## Volume per atom and minimum direct gap for a set of crystals that contain carbon

The table below lists the volume per atom and minimum direct gap of 6 crystals that contain carbon, calculated with r2SCAN+D4 in the unnamed code.

| crystal | volume per atom (Å³) | minimum direct gap (eV) |
|---|---|---|
| CF4 (C2/c) | 12.563 | 10.550 |
| SiC (zinc blende) | 10.265 | 5.056 |
| SiC (P6_3mc) | 10.262 | 3.553 |
| CuCSN (R3m) | 16.679 | 2.848 |
| H4C8N (P-1) | 10.206 | 1.621 |
| H2C5S2BrN2 (P2_1/c) | 15.085 | 1.431 |

No consistent tendency linking minimum direct gap to volume per atom can be made out from these data. The smallest minimum direct gap is obtained for H2C5S2BrN2 (1.431 eV) and the largest minimum direct gap for CF4 (10.550 eV).